The table below lists the lattice parameter a and density of 9 crystals with the rock-salt structure, calculated with PBEsol in VASP.

| crystal | a (Å) | density (g/cm³) |
|---|---|---|
| BiTe | 6.40 | 8.5 |
| HoAs | 5.73 | 8.5 |
| ErSb | 6.13 | 8.3 |
| TbS | 5.47 | 7.7 |
| CdTe | 6.01 | 7.3 |
| GeSb | 5.73 | 6.8 |
| TiGe | 5.13 | 5.9 |
| VSi | 4.84 | 4.6 |
| CsCl | 6.90 | 3.4 |

There is no evident trend linking density to lattice parameter a in the data below.